**Transverse speed of sound and band gap in a set of crystals that contain aluminium**

The table lists the transverse speed of sound and band gap of 13 crystals that contain aluminium, calculated with PBEsol in VASP. The mean atomic mass was not calculated with the method above. It follows from the chemical formula.

\begin{tabular}{lrrr}
\hline
crystal & mean atomic mass (u) & transverse speed of sound (km/s) & band gap (eV) \\
\hline
AlInF6 (R-3) & 32 & 2.897 & 5.20 \\
Zn2AlGa2InO8 (C2/m) & 39 & 3.658 & 2.18 \\
AlGaCu2O4 (P2/m) & 36 & 3.515 & 1.44 \\
Y2AlInN4 (P2/m) & 47 & 3.789 & 1.43 \\
Sc2AlInN4 (Cmmm) & 36 & 5.122 & 0.83 \\
AlGaIn2As2P2 (Fmm2) & 67 & 2.770 & 0.68 \\
YAlN2 (P4/mmm) & 36 & 5.284 & 0.50 \\
Li2Al3AgTe6 (P31m) & 81 & 1.687 & 0.35 \\
TiAlN2 (P3m1) & 26 & 4.830 & 0.00 \\
Nb3Al5 (Pmmm) & 52 & 3.715 & 0.00 \\
Al2SbAs (P-6m2) & 63 & 2.352 & 0.00 \\
Al3Ru3W2 (P-6m2) & 94 & 2.579 & 0.00 \\
Al2Ir (P4/mmm) & 82 & 3.102 & 0.00 \\
\hline
\end{tabular}

Crystals with a higher transverse speed of sound mostly have a lower mean atomic mass. The tendency does not hold for Y2AlInN4 and AlInF6. Although the transverse speed of sound of Y2AlInN4 is higher (3.789 km/s against 2.897 km/s), its mean atomic mass is higher (47 u against 32 u). On average, the transverse speed of sound is 4.756 km/s for the 4 crystals that contain nitrogen and 2.919 km/s for the rest. Among these crystals, the transverse speed of sound is highest for YAlN2 (5.284 km/s) and lowest for Li2Al3AgTe6 (1.687 km/s).

With PBEsol, calculated band gaps usually fall below the measured values. Not all of these crystals are known to be makeable, since some exist only on paper, and calculations of this kind do not settle the question.